**Density of states near the Fermi level and distance to the site's neighbours for a set of point defects in crystals that contain copper**

This table covers 18 point defects in crystals that contain copper. Its columns show the density of states near the Fermi level and distance to the site's neighbours. Each value is the result of a calculation with PBEsol, done in GPAW.

```
crystal,crystal structure,defect,DOS within 0.4 eV of the Fermi level (states/eV per atom),mean distance to neighbours (Å)
Cu3SbS4,I-42m,"Ge-doped, cell of 32 atoms",0.33,2.28
CuAu2Sn3,P6_3/mmc,8.33% Ga,0.35,2.81
CuAu2,P-3m1,"In-doped, cell of 27 atoms",0.30,2.84
Al2Cu,CdI2 type,5.56% Zn,0.28,2.75
ZrCuSiAs,P4/nmm,25% Ga,0.21,2.72
Cu3Sn,P6_3/mmc,"Ni-doped, cell of 24 atoms",0.30,2.67
Cu3SbSe4,I-42m,"Zn-doped, cell of 32 atoms",0.38,2.45
ZrCuSi2,P4/nmm,"Li-doped, cell of 32 atoms",0.37,2.50
Cu5AuSn2,Amm2,12.5% As,0.27,2.76
Al5CuAg4,P-6m2,8.33% Cd,0.28,2.88
CuAg2Sn,Pmmn,25% In,0.28,2.87
CuTe,–,"6.25% Cl, sheet",0.32,2.46
ZnCuTeS,R3m,14.3% Sb,0.39,2.64
SrCu2As2,P-3m1,8.33% S,0.62,2.40
Cu2Sb,P4/nmm,25% Sn,0.30,2.74
Al8CuPt3,Cmmm,"Ga-doped, cell of 24 atoms",0.36,2.56
ZnCuO2,P3m1,25% Bi,0.54,2.23
AlCoCu,P3m1,25% Pt,0.84,2.62
```

The distance to the site's neighbours and the density of states near the Fermi level tend to move in opposite directions. Where the distance to the site's neighbours is larger, the density of states near the Fermi level is usually lower. AlCoCu with 25% Pt and Ge-doped Cu3SbS4 go against the trend. The distance to the site's neighbours is 2.62 Å for AlCoCu with 25% Pt and 2.28 Å for Ge-doped Cu3SbS4. But the density of states near the Fermi level is 0.84 states/eV per atom for AlCoCu with 25% Pt and 0.33 states/eV per atom for Ge-doped Cu3SbS4, so it is higher for AlCoCu with 25% Pt. Likewise, compare In-doped CuAu2 with ZrCuSiAs with 25% Ga. The distance to the site's neighbours is 2.84 Å for In-doped CuAu2 and 2.72 Å for ZrCuSiAs with 25% Ga. The density of states near the Fermi level is 0.30 states/eV per atom for In-doped CuAu2 and 0.21 states/eV per atom for ZrCuSiAs with 25% Ga. Here the crystal with the larger distance to the site's neighbours has the density of states near the Fermi level that is higher. Compare ZnCuTeS with 14.3% Sb and AlCoCu with 25% Pt. Their distance to the site's neighbours barely differs: 2.64 Å against 2.62 Å. Their density of states near the Fermi level does: 0.39 states/eV per atom against 0.84 states/eV per atom.